What follows is a table of 10 crystals that contain indium together with their Fermi velocity and density of states near the Fermi level. The values are not measured but calculated, using r2SCAN+D3(BJ) as implemented in VASP 6.6.1. It should be said that the structures were not relaxed in these calculations but had been relaxed beforehand with PBEsol.

```json
[
  {"crystal": "AlIn", "structure": "R-3m", "mean Fermi velocity (×10⁵ m/s)": 14.17, "DOS within 0.2 eV of the Fermi level (states/eV per atom)": 0.421},
  {"crystal": "InSi", "structure": "rock salt", "mean Fermi velocity (×10⁵ m/s)": 12.93, "DOS within 0.2 eV of the Fermi level (states/eV per atom)": 0.449},
  {"crystal": "MgIn2", "structure": "C2/m", "mean Fermi velocity (×10⁵ m/s)": 12.43, "DOS within 0.2 eV of the Fermi level (states/eV per atom)": 0.374},
  {"crystal": "InSi", "structure": "I-4m2", "mean Fermi velocity (×10⁵ m/s)": 10.69, "DOS within 0.2 eV of the Fermi level (states/eV per atom)": 0.435},
  {"crystal": "InAuSn2", "structure": "P-3m1", "mean Fermi velocity (×10⁵ m/s)": 9.66, "DOS within 0.2 eV of the Fermi level (states/eV per atom)": 0.326},
  {"crystal": "InAgSn2", "structure": "P-3m1", "mean Fermi velocity (×10⁵ m/s)": 9.20, "DOS within 0.2 eV of the Fermi level (states/eV per atom)": 0.373},
  {"crystal": "GaInSbN", "structure": "Pmm2", "mean Fermi velocity (×10⁵ m/s)": 7.98, "DOS within 0.2 eV of the Fermi level (states/eV per atom)": 0.269},
  {"crystal": "GaInAsN", "structure": "R3m", "mean Fermi velocity (×10⁵ m/s)": 7.96, "DOS within 0.2 eV of the Fermi level (states/eV per atom)": 0.340},
  {"crystal": "InBi", "structure": "P4/nmm", "mean Fermi velocity (×10⁵ m/s)": 7.16, "DOS within 0.2 eV of the Fermi level (states/eV per atom)": 0.250},
  {"crystal": "In2PN", "structure": "R-3m", "mean Fermi velocity (×10⁵ m/s)": 6.95, "DOS within 0.2 eV of the Fermi level (states/eV per atom)": 0.254}
]
```

The densities of states near the Fermi level range from 0.250 states/eV per atom for InBi up to 0.449 states/eV per atom for InSi (rock salt). The Fermi velocity and the density of states near the Fermi level tend to go together: where the Fermi velocity is higher, the density of states near the Fermi level is mostly higher as well. A departure from this tendency is seen for AlIn and InSi (rock salt). Of the two, AlIn has the higher Fermi velocity, 14.17 ×10⁵ m/s compared with 12.93 ×10⁵ m/s, whereas its density of states near the Fermi level, 0.421 states/eV per atom, is lower than the 0.449 states/eV per atom of InSi (rock salt). A mean density of states near the Fermi level of 0.288 states/eV per atom is found for the 3 crystals that contain nitrogen, and of 0.375 states/eV per atom for the rest.